Below are mean nearest-neighbour distance and density of 9 crystals that contain nitrogen, all computed with PBEsol in GPAW 26.7.0.

```
crystal     structure  mean nearest-neighbour distance (Å)  density (g/cm³)
V3Al3N8            Pm                               1.8082             3.40
Sc5Al3N8        P-6m2                               2.0652             3.61
PtPN3            Amm2                               1.7137             5.87
Si2Ge3SnN8       Imm2                               1.9172             6.02
Pd2NCl          P-4m2                               2.1170             7.27
HfV5N6          P-6m2                               2.0632             8.03
MoN            P6_3mc                               2.1316             9.32
Hf2Nb3CN4        Immm                               2.2015            10.62
Hf5NbC2N4       P-3m1                               2.2477            12.80
```

Crystals with a larger mean nearest-neighbour distance mostly have a higher density as well. Sc5Al3N8 and Si2Ge3SnN8 break the pattern. The mean nearest-neighbour distance of Sc5Al3N8 is larger (2.0652 Å against 1.9172 Å), but its density is lower (3.61 g/cm³ against 6.02 g/cm³). Of all entries, Hf5NbC2N4 has the largest mean nearest-neighbour distance (2.2477 Å) and PtPN3 the smallest (1.7137 Å).